### Crystals of space group I4_1/amd with their calculated mean nearest-neighbour distance, formation energy and density

Below are 10 crystals of space group I4_1/amd with their mean nearest-neighbour distance, formation energy and density. The values come from MACE-MPA-0+D3(BJ) calculations run in MACE. Unlike the other columns, the mean atomic mass needs no calculation. The formula fixes it.

| crystal | mean atomic mass (u) | mean nearest-neighbour distance (Å) | formation energy (eV/atom) | density (g/cm³) |
|---|---|---|---|---|
| HfTiSe4 | 90.4 | 2.4170 | −0.8587 | 5.809 |
| LiScO2 | 21.0 | 2.1066 | −3.2371 | 3.432 |
| BaCu2O2 | 59.3 | 2.0017 | −1.4125 | 6.042 |
| CsReO4 | 63.9 | 1.9794 | −2.0600 | 4.712 |
| LiGaO2 | 27.2 | 1.9730 | −2.1892 | 5.188 |
| TiO2 | 26.6 | 1.9469 | −3.2191 | 3.816 |
| LiAlO2 | 16.5 | 1.8971 | −2.9367 | 3.499 |
| GeO2 | 34.9 | 1.8840 | −1.8130 | 5.451 |
| ZrSiO4 | 30.6 | 1.7219 | −3.3428 | 4.537 |
| HfSiO4 | 45.1 | 1.7139 | −3.4451 | 6.903 |

The mean atomic mass mostly follows the density. A higher density usually comes with a higher mean atomic mass. Not every crystal fits. GeO2 has the higher density (5.451 g/cm³, against 4.712 g/cm³ for CsReO4) but the lower mean atomic mass (34.9 u, against 63.9 u). The lower density of CsReO4 comes from the space its atoms occupy. They need 22.50 Å³ each, compared with 10.62 Å³ for GeO2, and this outweighs their greater mass. The tendency also fails for HfSiO4 and HfTiSe4. With 6.903 g/cm³ against 5.809 g/cm³, HfSiO4 has the higher density, but its mean atomic mass is lower: 45.1 u compared with 90.4 u for HfTiSe4. Although the atoms of HfTiSe4 are heavier than those of HfSiO4, HfTiSe4 is less dense. This is because its volume per atom, 25.83 Å³, is larger than that of HfSiO4, 10.85 Å³. Crystals that contain lithium, 3 in all, average 4.040 g/cm³ in density, against 5.324 g/cm³ for the rest. The density is highest for HfSiO4, at 6.903 g/cm³, and lowest for LiScO2, at 3.432 g/cm³.